The table below lists the work function, mean nearest-neighbour distance and surface energy of 9 films with (101) faces, all calculated with PBEsol in SIESTA.

```
crystal        crystal structure    film  work function (eV)  mean nearest-neighbour distance (Å)  surface energy (J/m²)
PtO(101)                P4_2/mmc  10.7 Å               5.589                                 2.01                    1.1
KFe2As2(101)              I4/mmm   7.1 Å               3.765                                 2.51                    1.1
CuO(101)                P4_2/mmc  10.3 Å               5.651                                 1.88                    1.0
Ba2Mg(101)                I4/mcm  11.2 Å               1.194                                 3.56                    0.6
BaRh2As2(101)             I4/mmm   7.7 Å               3.525                                 2.58                    1.0
FeNi(101)                 P4/mmm  12.1 Å               4.757                                 2.44                    2.9
TiCu(101)                 P4/nmm   8.3 Å               3.953                                 2.54                    2.7
Cr2In(101)                I4/mmm   8.6 Å               3.502                                 2.37                    2.0
PdPb2(101)                I4/mcm   6.7 Å               3.855                                 2.82                    0.8
```

On the whole, crystals with a larger work function have a smaller mean nearest-neighbour distance, though not every pair follows this. Not every crystal fits, though. TiCu(101) has a larger work function than Cr2In(101) (3.953 eV against 3.502 eV), yet a larger mean nearest-neighbour distance (2.54 Å against 2.37 Å). Looking down the mean nearest-neighbour distance column, the largest value belongs to Ba2Mg(101) (3.56 Å) and the smallest to CuO(101) (1.88 Å).